## Elastic constant C13, elastic constant C12 and formation energy across crystals of space group P3m1

I ran 8 crystals of space group P3m1 through SevenNet at the SevenNet-l3i5 level. The table gives their elastic constant C13, elastic constant C12 and formation energy.

<table>
<tr><th>crystal</th><th>C13 (GPa)</th><th>C12 (GPa)</th><th>formation energy (eV/atom)</th></tr>
<tr><td>TaCr2MoCN3</td><td>140.7</td><td>193</td><td>−0.2745</td></tr>
<tr><td>CdGeN2</td><td>86.3</td><td>91</td><td>0.2943</td></tr>
<tr><td>HfSiSnC</td><td>53.7</td><td>89</td><td>0.4604</td></tr>
<tr><td>Mg2Cu2SeS3</td><td>45.5</td><td>50</td><td>−0.7327</td></tr>
<tr><td>Mg2SeS</td><td>34.0</td><td>41</td><td>−1.3263</td></tr>
<tr><td>AlInSbP</td><td>30.5</td><td>30</td><td>−0.2437</td></tr>
<tr><td>AlGa2Sb2As</td><td>27.2</td><td>27</td><td>−0.2032</td></tr>
<tr><td>SiSnPbC</td><td>25.6</td><td>38</td><td>0.5951</td></tr>
</table>

The elastic constant C12 ranges from 27 GPa for AlGa2Sb2As to 193 GPa for TaCr2MoCN3. If you sort by elastic constant C13, the elastic constant C12 mostly rises along with it. A higher elastic constant C13 tends to mean a higher elastic constant C12. The trend breaks for AlInSbP and SiSnPbC. Their elastic constants C13 are 30.5 GPa and 25.6 GPa, their elastic constants C12 30 GPa and 38 GPa. So AlInSbP has the higher elastic constant C13 but a lower elastic constant C12.